For 9 crystals that contain nitrogen, the minimum direct gaps were calculated with HSE06@PBE using GPAW, and the results are collected in the table. The geometries came from an earlier relaxation with PBE. The mean atomic mass was taken from the chemical formula and was not calculated.

| crystal | minimum direct gap (eV) | mean atomic mass (u) |
|---|---|---|
| Li6NCl3 (I4/m) | 3.8 | 16.20 |
| YAlGa2N4 (P-42m) | 3.2 | 38.92 |
| LiNO2 (Imm2) | 4.3 | 13.24 |
| HfGaN2F (P-6m2) | 2.7 | 59.05 |
| Y2AlIn2N5 (Imm2) | 2.4 | 50.45 |
| Al2B2PN3 (Cm) | 2.6 | 18.57 |
| Si2GeSn3N8 (Pm) | 2.3 | 42.64 |
| Y3AlN4 (P-43m) | 1.8 | 43.72 |
| Ca3Al2N4 (C2/c) | 4.0 | 25.58 |

In this set, the minimum direct gap was largest for LiNO2, with 4.3 eV, and smallest for Y3AlN4, with 1.8 eV. Crystals with a larger minimum direct gap mostly had a lower mean atomic mass. Comparing HfGaN2F with Si2GeSn3N8 went against the tendency: the minimum direct gap of HfGaN2F was larger (2.7 eV against 2.3 eV), yet its mean atomic mass was higher (59.05 u against 42.64 u). The 3 crystals that contain yttrium had a mean minimum direct gap of 2.5 eV, against 3.3 eV for the remaining crystals.